Calculations with PBE in VASP gave the distance to the site's neighbours and maximum gap near the Fermi level listed here. The table holds 9 niobium-doped crystals that contain oxygen.

| crystal | crystal structure | defect | mean distance to neighbours (Å) | max. gap near the Fermi level (eV) |
|---|---|---|---|---|
| ZrHfSiGeO8 | I-4 | Nb-doped, cell of 48 atoms | 2.188 | 2.64 |
| HfZn2SnO6 | R3 | Nb-doped, cell of 40 atoms | 2.046 | 2.62 |
| SnO2 | I4_1/amd | Nb-doped, cell of 30 atoms | 2.018 | 1.49 |
| LiTaO3 | R3c | Nb-doped, cell of 40 atoms | 2.011 | 3.62 |
| BaTiO3 | Amm2 | Nb-doped, +0.5% biaxial strain in the (001) plane, cell of 30 atoms | 2.003 | 1.94 |
| ZrTi3O8 | C222 | Nb-doped, cell of 36 atoms | 1.991 | 2.33 |
| SrTiO3 | cubic perovskite | Nb-doped, cell of 40 atoms | 1.983 | 1.90 |
| WTeO6 | R-3 | Nb-doped, +1% biaxial strain in the (0001) plane, cell of 32 atoms | 1.966 | 1.56 |
| W3MoO12 | Pmm2 | Nb-doped, cell of 32 atoms | 1.940 | 0.66 |

There is a tendency here. A larger maximum gap near the Fermi level mostly means a larger distance to the site's neighbours. Nb-doped ZrTi3O8 and Nb-doped SnO2 are one exception. The maximum gap near the Fermi level of Nb-doped ZrTi3O8 is larger (2.33 eV against 1.49 eV). But its distance to the site's neighbours is smaller (1.991 Å against 2.018 Å). The distance to the site's neighbours ranges from 1.940 Å for Nb-doped W3MoO12 to 2.188 Å for Nb-doped ZrHfSiGeO8.